The table lists the linear thermal expansion coefficient at 300 K, mean nearest-neighbour distance, entropy at 298 K and heat capacity at 300 K of 8 crystals that contain calcium. All values were calculated with PBEsol in VASP 6.6.1.

| crystal | structure | linear thermal expansion at 300 K (×10⁻⁶/K) | mean nearest-neighbour distance (Å) | entropy at 298 K (J/(K·mol of atoms)) | isobaric heat capacity at 300 K (J/(K·mol of atoms)) |
|---|---|---|---|---|---|
| Sr3Ca | Cu3Au type | 21 | 4.1054 | 51 | 26.0 |
| CaPd5 | P6/mmm | 10 | 2.7083 | 38 | 24.8 |
| CaAgTeF | P4/nmm | 20 | 2.6233 | 38 | 24.6 |
| CaZn5 | P6/mmm | 21 | 2.6572 | 38 | 25.0 |
| CaGaSnH | P3m1 | 17 | 2.1416 | 30 | 20.6 |
| SrCaRu4P4 | Cmmm | 18 | 2.4878 | 26 | 22.9 |
| Ca2N | R-3m | 10 | 2.4047 | 25 | 22.3 |
| CaMg2N2 | P-3m1 | 12 | 2.2091 | 18 | 20.0 |

Crystals with a larger mean nearest-neighbour distance mostly have a higher heat capacity at 300 K as well. This is a trend, not a strict rule. CaPd5 does not fit the trend when compared with CaZn5. It has the larger mean nearest-neighbour distance of the two (2.7083 Å and 2.6572 Å). However, its heat capacity at 300 K is lower (24.8 J/(K·mol of atoms) and 25.0 J/(K·mol of atoms)).

These calculations do not show whether all of these crystals can be made. Some of them exist only on paper.